### Mean nearest-neighbour distance and density across crystals of the NiAs type that contain carbon

Let's start with the table. It has 6 crystals of the NiAs type that contain carbon, and the mean nearest-neighbour distance and density for each come from calculations with MACE-MPA-0 in MACE.

| crystal | mean nearest-neighbour distance (Å) | density (g/cm³) |
|---|---|---|
| ZrC | 2.3500 | 6.606 |
| WC | 2.2048 | 15.591 |
| MoC | 2.1952 | 8.696 |
| SiC | 2.0853 | 3.674 |
| TaC | 2.2753 | 13.783 |
| NbC | 2.2463 | 7.686 |

For density and mean nearest-neighbour distance, there's no clear pattern across the table. Among these crystals, WC has the highest density, 15.591 g/cm³, while SiC has the lowest, 3.674 g/cm³.